We calculated the mean nearest-neighbour distance and work function of 12 films with (110) faces that contain platinum with PBE, using VASP 6.6.1, and the results are collected in the following table.

| crystal | crystal structure | film | mean nearest-neighbour distance (Å) | work function (eV) |
|---|---|---|---|---|
| VNiPt(110) | Imm2 | 4.3 Å | 2.427 | 4.83 |
| Fe3Co2Pt(110) | P4/mmm | 5.9 Å | 2.460 | 4.85 |
| Al2Pt(110) | antifluorite | 4.2 Å | 2.488 | 4.52 |
| ZnNi2Pt(110) | – | 8 Å, Pt at the surface | 2.502 | 5.39 |
| Al2CoPt(110) | P4/mmm | 6.4 Å | 2.513 | 4.85 |
| FeNi2Pt(110) | Pmmm | 6.4 Å | 2.520 | 5.11 |
| ZnNiCuPt(110) | Pmm2 | 6.5 Å | 2.572 | 4.99 |
| Fe3Pd2Pt(110) | P4/mmm | 7.7 Å | 2.605 | 4.65 |
| Pt2Rh3Re5(110) | – | 10 Å, Pt at the surface | 2.626 | 5.07 |
| Pt(110) | fcc | 9.8 Å | 2.704 | 5.23 |
| LiSc2Pt(110) | Heusler | 4.7 Å | 2.706 | 3.42 |
| InAuPdPt(110) | Pmm2 | 9.5 Å | 2.796 | 4.82 |

In the present data, the work function gives no reliable indication of the mean nearest-neighbour distance. The largest work function in the table is that of ZnNi2Pt(110), at 5.39 eV, whereas LiSc2Pt(110), at 3.42 eV, has the smallest.